This table gives the surface energy, mean nearest-neighbour distance, work function and density of states near the Fermi level for 7 films with (11-20) faces. The values come from calculations with LDA, done in the unnamed code.

\begin{tabular}{lrrrrrr}
\hline
crystal & crystal structure & film & surface energy (J/m²) & mean nearest-neighbour distance (Å) & work function (eV) & DOS within 0.2 eV of the Fermi level (states/eV per atom) \\
\hline
TiWC2(11-20) & R-3m & 7.6 Å & 3.657 & 2.064 & 4.4 & 0.51 \\
TaNbC2(11-20) & P-6m2 & 6.0 Å & 2.930 & 2.088 & 4.1 & 0.46 \\
TiTaNbC3(11-20) & P3m1 & 9.3 Å & 3.893 & 2.112 & 4.2 & 0.37 \\
YTaC2(11-20) & R-3m & 6.5 Å & 2.720 & 2.127 & 3.3 & 0.22 \\
NbN(11-20) & WC type & 10.2 Å & 3.390 & 2.141 & 4.3 & 0.45 \\
NiCu3(11-20) & R-3m & 7.4 Å & 2.403 & 2.384 & 4.8 & 0.68 \\
Au2PtIr(11-20) & P-6m2 & 6.9 Å & 1.853 & 2.599 & 5.4 & 0.99 \\
\hline
\end{tabular}

As a tendency, the density of states near the Fermi level is higher in crystals whose work function is larger. This does not hold for every pair. TiTaNbC3(11-20) and TaNbC2(11-20) go against this tendency. The work function of TiTaNbC3(11-20) is larger, 4.2 eV against 4.1 eV. Yet its density of states near the Fermi level is lower, 0.37 states/eV per atom against 0.46 states/eV per atom. If only the 3 crystals that contain tantalum are counted, the mean work function is 3.9 eV. The other crystals give a mean of 4.7 eV. The work function is largest for Au2PtIr(11-20), with 5.4 eV. It is smallest for YTaC2(11-20), with 3.3 eV.